Density of states near the Fermi level and volume per atom of crystals of space group I4mm

Below are density of states near the Fermi level and volume per atom for 17 crystals of space group I4mm. The values come from r2SCAN calculations run in the unnamed code.

| crystal | DOS within 0.2 eV of the Fermi level (states/eV per atom) | volume per atom (Å³) |
|---|---|---|
| Cd4SnTe2S3 | 0.14 | 24.681 |
| ZrHfAlN3 | 0.18 | 10.885 |
| GaBiTeO2 | 0.19 | 17.566 |
| BaCuGe3 | 0.20 | 21.188 |
| LaAl3Au | 0.24 | 20.846 |
| HfTaNbN3 | 0.32 | 11.095 |
| SrPdGe3 | 0.36 | 20.677 |
| CaZn3Ga | 0.37 | 18.658 |
| TiAlAg | 0.45 | 16.257 |
| SrZnRuO4 | 0.46 | 12.559 |
| Fe2CoPt2 | 0.49 | 13.332 |
| ZrHfCu | 0.50 | 18.933 |
| HfNbVN3 | 0.52 | 10.574 |
| BaZn3Ga | 0.54 | 21.906 |
| LaNi2SiBi | 0.55 | 19.274 |
| ZrTi3Ge2 | 0.96 | 17.197 |
| TiTaMo | 1.34 | 16.723 |

The volume per atom ranges from 10.574 Å³ for HfNbVN3 to 24.681 Å³ for Cd4SnTe2S3. Sorting by density of states near the Fermi level does not bring out any clear order in volume per atom. Mean volume per atom: 10.851 Å³ for the 3 crystals that contain nitrogen, 18.557 Å³ for the others.